Table of density of states at the Fermi level and lattice parameter c for crystals of space group P-4m2 that contain lead

In the table I have put together the density of states at the Fermi level and lattice parameter c of 6 crystals of space group P-4m2 that contain lead. I calculated every value myself in VASP at the PBEsol level.

| crystal | DOS at the Fermi level (states/eV per atom) | c (Å) |
|---|---|---|
| La2MnCoPb2 | 0.96 | 7.0228 |
| Y2MnNiPb2 | 0.79 | 6.8985 |
| Ge2SnPb | 0.11 | 6.2274 |
| Y2MnFePb2 | 0.96 | 7.2238 |
| Y2MnIrPb2 | 1.05 | 7.0491 |
| Y2MnCoPb2 | 0.75 | 6.8741 |

The density of states at the Fermi level ranges from 0.11 states/eV per atom for Ge2SnPb to 1.05 states/eV per atom for Y2MnIrPb2. In general I found that a higher density of states at the Fermi level goes together with a larger lattice parameter c, but not in every case. I noticed at least one case that does not fit. With 1.05 states/eV per atom, the density of states at the Fermi level of Y2MnIrPb2 is higher than the 0.96 states/eV per atom of Y2MnFePb2, but the lattice parameter c of Y2MnIrPb2 is smaller, at 7.0491 Å against 7.2238 Å.